The table summarizes r2SCAN results from VASP 6.6.1 for the gap between filled and empty levels, change in volume per atom and maximum atomic spin moment of 10 point defects in crystals that contain magnesium.

| crystal | crystal structure | defect | gap between filled and empty levels (eV) | change in volume (%) | max. spin moment of an atom (μB) |
|---|---|---|---|---|---|
| MgGeO3 | R-3 | Mn-doped, cell of 40 atoms | 2.3 | 1.05 | 4.509 |
| MgF2 | P3_121 | 5.56% O | 2.1 | 1.14 | 0.748 |
| MgZnO2 | Pm | Cu-doped, cell of 24 atoms | 0.6 | -0.25 | 0.667 |
| MgZn2O3 | P3m1 | Cu-doped, cell of 24 atoms | 0.0 | -0.19 | 0.616 |
| Mg2SiO4 | Cmc2_1 | B-doped, cell of 42 atoms | 1.3 | 2.02 | 0.542 |
| Mg4AsBr3Cl2 | P-62m | Te-doped, cell of 30 atoms | 0.5 | 0.96 | 0.480 |
| MgS | P6_3mc | P-doped, cell of 48 atoms | 0.0 | 0.53 | 0.328 |
| MgZn4S5 | R3m | 6.67% P | 0.5 | 0.60 | 0.324 |
| Mg2SeS | P-4m2 | P-doped, cell of 32 atoms | 0.0 | -0.16 | 0.300 |
| MgCdSn2O6 | R3 | 25% Al | 0.0 | -4.09 | 0.125 |

Looking down the table, the crystals with a larger maximum atomic spin moment mostly show a larger gap between filled and empty levels as well. Still, there are departures from the trend, such as Cu-doped MgZn2O3 and MgZn4S5 with 6.67% P. Here Cu-doped MgZn2O3 has the larger maximum atomic spin moment, at 0.616 μB against 0.324 μB, while its gap between filled and empty levels is smaller, at 0.0 eV against 0.5 eV. The maximum atomic spin moment spans from 0.125 μB for MgCdSn2O6 with 25% Al up to 4.509 μB for Mn-doped MgGeO3.